# Calculated band gap and volume per atom of crystals of space group R-3c

For 12 crystals of space group R-3c, the band gap and volume per atom were calculated with PBE, using Quantum ESPRESSO. The results are collected in the following table. The mean atomic mass was derived from the formula of each crystal rather than from the calculations.

| crystal | band gap (eV) | volume per atom (Å³) | mean atomic mass (u) |
|---|---|---|---|
| VBO3 | 0.000 | 9.1 | 22 |
| TiBO3 | 0.000 | 9.5 | 21 |
| AlGaO3 | 2.875 | 9.5 | 29 |
| LiOsO3 | 0.000 | 10.1 | 49 |
| LiTaO3 | 3.260 | 10.9 | 47 |
| NbCuO3 | 0.329 | 11.3 | 41 |
| TaAgO3 | 1.980 | 12.4 | 67 |
| LaLuO3 | 4.386 | 14.6 | 72 |
| In2S3 | 0.231 | 22.9 | 65 |
| LuScSe3 | 1.030 | 27.2 | 91 |
| Cs4BaBr6 | 4.286 | 47.6 | 104 |
| Cs4PbI6 | 3.441 | 54.4 | 136 |

Where the mean atomic mass was higher, the band gap was mostly larger too. This did not hold for In2S3 and AlGaO3. The mean atomic mass of In2S3 was higher (65 u against 29 u), while its band gap was smaller (0.231 eV against 2.875 eV).